## Table of outward shift of the neighbours and defect formation energy, point defects in crystals that contain zirconium

The table lists outward shift of the neighbours and defect formation energy for 9 point defects in crystals that contain zirconium, calculated with PET-OMat-S in UPET.

| crystal | crystal structure | defect | mean outward shift of neighbours (Å) | defect formation energy (eV) |
|---|---|---|---|---|
| ZrSi5N8 | I-4 | N vacancy (next to 3 Si), cell of 27 atoms | 0.05 | 4.3 |
| Zr2HfN3 | P2/m | Zr vacancy (site 2 of 3), cell of 23 atoms | 0.08 | 2.4 |
| ZrHf2TiN4 | R3m | Hf vacancy (site 1 of 2), cell of 31 atoms | 0.09 | 2.3 |
| ZrCu4Ag | F-43m | Cu-on-Zr antisite, cell of 24 atoms | -0.02 | 2.0 |
| ZrW2 | I4_1/amd | W-on-Zr antisite, −2.4% biaxial strain in the (001) plane, cell of 24 atoms | -0.02 | 1.0 |
| ScZrGa2Ge2 | Amm2 | Sc-on-Ge antisite (next to 4 Ga, 2 Ge, 4 Sc and 2 Zr), cell of 36 atoms | 0.00 | 0.2 |
| ZrFe2 | cubic Laves | Fe-on-Zr antisite, cell of 24 atoms | -0.04 | 0.1 |
| ZrHf3CN3 | R3m | Zr-on-Hf antisite (site 3 of 3), cell of 32 atoms | 0.02 | 0.1 |
| Zr6Ga2Pt | P-62m | Pt-on-Ga antisite, cell of 27 atoms | -0.05 | -0.4 |

The largest outward shift of the neighbours in the table belongs to the Hf vacancy in ZrHf2TiN4 (0.09 Å), the smallest to the Pt-on-Ga antisite in Zr6Ga2Pt (-0.05 Å). The table shows a tendency for outward shift of the neighbours to follow defect formation energy. Crystals with a higher defect formation energy mostly have a larger outward shift of the neighbours. The Cu-on-Zr antisite in ZrCu4Ag and the Zr-on-Hf antisite in ZrHf3CN3 go against this tendency. The Cu-on-Zr antisite in ZrCu4Ag has the higher defect formation energy (2.0 eV against 0.1 eV), yet its outward shift of the neighbours is smaller: -0.02 Å against 0.02 Å. Mean outward shift of the neighbours: 0.06 Å for the 4 crystals that contain nitrogen, -0.03 Å for the rest.